## Ionisation energy and band gap of films that contain silicon

The table below lists the ionisation energy and band gap of 12 films that contain silicon, all calculated with LDA in SIESTA. We took structures that had already been relaxed with PBE.

\begin{tabular}{lrrrr}
\hline
crystal & crystal structure & film & ionisation energy (eV) & band gap (eV) \\
\hline
ZrSiO4(001) & I4\_1/a & 8.0 Å & 7.7 & 3.915 \\
Si3N4(0001) & P6\_3/m & 7.3 Å & 5.9 & 1.714 \\
Si5Ge(100) & Imm2 & 7.8 Å, H-capped & 4.8 & 1.129 \\
SiO2(0001) & P3\_221 & 9.2 Å & 8.7 & 3.648 \\
Ge2SiN4(010) & P2\_1/m & 6.1 Å & 6.3 & 1.264 \\
Si2Ge3Sn(11-20) & P3m1 & 8.2 Å, H-capped & 4.6 & 1.053 \\
SiGe5(100) & I-4m2 & 4.0 Å, H-capped & 5.0 & 1.800 \\
SiGe(11-20) & P3m1 & 5.9 Å, H-capped & 4.8 & 1.456 \\
HfSiO4(110) & I4\_1/amd & 4.7 Å & 8.1 & 3.751 \\
SiGe4(001) & C2/m & 5.5 Å, H-capped & 5.3 & 2.072 \\
SiGeSn2(11-20) & P3m1 & 6.4 Å, H-capped & 5.0 & 1.537 \\
SiGe2Sn(100) & C2/m & 6.8 Å, H-capped & 4.5 & 0.154 \\
\hline
\end{tabular}

Of all the crystals listed, SiO2(0001) has the highest ionisation energy (8.7 eV) and SiGe2Sn(100) the lowest (4.5 eV). The band gap and the ionisation energy broadly rise together: a larger band gap usually comes with a higher ionisation energy. SiGe5(100) and Ge2SiN4(010) go against this tendency: with a band gap of 1.800 eV, SiGe5(100) exceeds Ge2SiN4(010) (1.264 eV) in this respect, yet its ionisation energy, 5.0 eV, is lower than that of Ge2SiN4(010), 6.3 eV. The 3 crystals that contain oxygen have a mean ionisation energy of 8.2 eV, compared with 5.1 eV for the others.